# Computed distance to the site's neighbours and maximum gap near the Fermi level for point defects in crystals that contain selenium

For 16 point defects in crystals that contain selenium, we calculate the distance to the site's neighbours and maximum gap near the Fermi level with PBE+D3(BJ), running the calculations in the unnamed plane-wave code, and collect the results in the table below.

```
crystal	crystal structure	defect	mean distance to neighbours (Å)	max. gap near the Fermi level (eV)
Se	P3_221	1.85% Sb	2.646	0.2
Ga3InTeSe3	P3m1	S-doped, cell of 32 atoms	2.420	0.2
WMoTe2Se2	P3m1	I-doped, cell of 24 atoms	2.760	0.3
Ga4Te3Se	P3m1	S-doped, cell of 32 atoms	2.443	0.3
Ga2In2TeSe3	Cm	Br-doped, +1% biaxial strain in the (100) plane, cell of 32 atoms	2.787	0.3
GaInTeSe	R3m	I-doped, cell of 28 atoms	2.847	0.3
ZrSeS	C2/m	25% N	2.058	0.4
Sb4Te3Se3	Pm	Pb-doped, cell of 40 atoms	3.122	0.5
WMoSe2S2	P3m1	As-doped, cell of 48 atoms	2.548	0.5
SnSeS	P-3m1	Cl-doped, −0.8% biaxial strain in the (0001) plane, cell of 24 atoms	2.768	0.5
W4Te3Se5	Cm	Sb-doped, cell of 24 atoms	2.728	0.5
WMo3SeS7	P3m1	Cl-doped, cell of 48 atoms	2.509	0.6
MoSe2	R3m	12.5% Cl, −0.75% biaxial strain in the (0001) plane	2.485	0.6
WSeS	C2/m	P-doped, cell of 24 atoms	2.410	0.6
Sb2Se3	Pnma	P-doped, cell of 40 atoms	2.559	0.8
W3Se2S4	Cm	5% Cl	2.480	0.8
```

The maximum gaps near the Fermi level scatter without a clear trend when we order the crystals by distance to the site's neighbours. Compare S-doped Ga4Te3Se and MoSe2 with 12.5% Cl: almost equal in distance to the site's neighbours (2.443 Å and 2.485 Å), they part ways in maximum gap near the Fermi level (0.3 eV and 0.6 eV). The distance to the site's neighbours ranges from 2.058 Å for ZrSeS with 25% N up to 3.122 Å for Pb-doped Sb4Te3Se3. The 7 crystals that contain tellurium have a mean distance to the site's neighbours of 2.730 Å, while the others average 2.496 Å.